## Results for crystals that contain gold: Young's modulus and maximum zone-centre phonon frequency without LO shift

We report the Young's modulus and maximum zone-centre phonon frequency without LO shift of 14 crystals that contain gold. All values were computed with PET-OMat-S in UPET.

```
crystal,structure,Young's modulus (GPa),"max. phonon at Γ, no LO shift (cm⁻¹)"
Al4AgAu,Cccm,57,272.3
Fe3CoAuPd,Amm2,169,243.6
Ni2AgAu,C2/m,131,234.5
Ni3Au5,P4mm,75,229.9
Cu4AuPd3,Pmm2,126,226.1
Y2MgNiAu,Cmmm,66,218.3
Zn2CoAu,P4/mmm,110,215.7
Cu3Au4PdSn4,C2/m,66,183.2
Au3PdSn4,P2/m,44,182.4
CuAuPt4Sn2,Amm2,86,172.4
VAu3,Cu3Au type,35,161.9
AgAu4Pd,P-6m2,50,159.6
NaAu2,P6/mmm,57,156.4
In2AuSb3,Imm2,12,152.5
```

Fe3CoAuPd has the highest Young's modulus in the table, at 169 GPa. In2AuSb3 has the lowest, at 12 GPa. In most cases, the crystals with a higher Young's modulus also have a higher maximum zone-centre phonon frequency without LO shift. The trend does not hold for Zn2CoAu and Al4AgAu. Zn2CoAu has a Young's modulus of 110 GPa, which is higher than the 57 GPa of Al4AgAu. Its maximum zone-centre phonon frequency without LO shift of 215.7 cm⁻¹ is still lower than the 272.3 cm⁻¹ of Al4AgAu.